We consider 14 single layers. Their effective electron mass and minimum direct gap were calculated at the PBE level with GPAW and are listed in the table. Relaxation of the crystal structures had been carried out earlier, with PBEsol.

\begin{tabular}{lrr}
\hline
crystal & electron mass (mₑ) & minimum direct gap (eV) \\
\hline
Ge5SnTe3Se3 & 0.112 & 0.76 \\
As2Te2S & 0.090 & 0.79 \\
Sb2Te2S & 0.124 & 0.91 \\
Bi2Sb2Te5Se & 0.098 & 1.06 \\
Sc2Bi2Te5Se & 0.180 & 1.12 \\
GaIn2Sb3S9 & 0.185 & 1.30 \\
Bi2Te2S & 0.118 & 1.35 \\
Ga3P3H2 & 0.138 & 1.45 \\
Mo2Se3S & 0.602 & 1.58 \\
Mo3Se2S4 & 0.520 & 1.71 \\
PtSnS4 & 0.539 & 1.78 \\
Ge5SnSe3O3 & 1.413 & 1.79 \\
NaBiCl4 & 0.599 & 3.05 \\
LiBiCl4 & 0.535 & 3.15 \\
\hline
\end{tabular}

A larger effective electron mass is mostly accompanied by a larger minimum direct gap in this set, though not in every case. Compared with LiBiCl4, Mo2Se3S has a larger effective electron mass (0.602 mₑ versus 0.535 mₑ) but a minimum direct gap that is smaller (1.58 eV versus 3.15 eV), contrary to the general tendency. The tendency likewise fails for Sc2Bi2Te5Se and Bi2Te2S. At 0.180 mₑ, the effective electron mass of Sc2Bi2Te5Se is larger than the 0.118 mₑ of Bi2Te2S, while its minimum direct gap, at 1.12 eV, is smaller than that of Bi2Te2S (1.35 eV). Taking only the 6 crystals that contain tellurium, the mean effective electron mass comes to 0.120 mₑ. Over all other entries it is 0.566 mₑ.